## Results for films with (001) faces: minimum direct gap and electron affinity

This table collects the minimum direct gap and electron affinity of 7 films with (001) faces. The values come from LDA calculations carried out in SIESTA.

| crystal | crystal structure | film | minimum direct gap (eV) | electron affinity (eV) |
|---|---|---|---|---|
| SrWO4(001) | I4_1/a | 8.9 Å | 4.221 | 3.038 |
| Sn(001) | diamond | 8.2 Å, H-capped | 0.942 | 4.097 |
| Sr2Ca3Cl10(001) | – | 10 Å, Sr at the surface | 4.983 | 1.126 |
| Ge(001) | diamond | 5.7 Å, H-capped | 1.867 | 3.267 |
| MgO(001) | rock salt | 10.5 Å | 4.061 | 1.307 |
| TiO2(001) | Pbcn | 9.8 Å | 2.523 | 4.652 |
| SiO2(001) | P4_12_12 | 6.9 Å | 3.704 | 4.583 |

A larger minimum direct gap generally goes with a smaller electron affinity. Compare TiO2(001) and Sn(001). The minimum direct gap is larger for TiO2(001) (2.523 eV) than for Sn(001) (0.942 eV), while the electron affinity is larger for TiO2(001) (4.652 eV) than for Sn(001) (4.097 eV). The minimum direct gap ranges from 0.942 eV for Sn(001) to 4.983 eV for Sr2Ca3Cl10(001).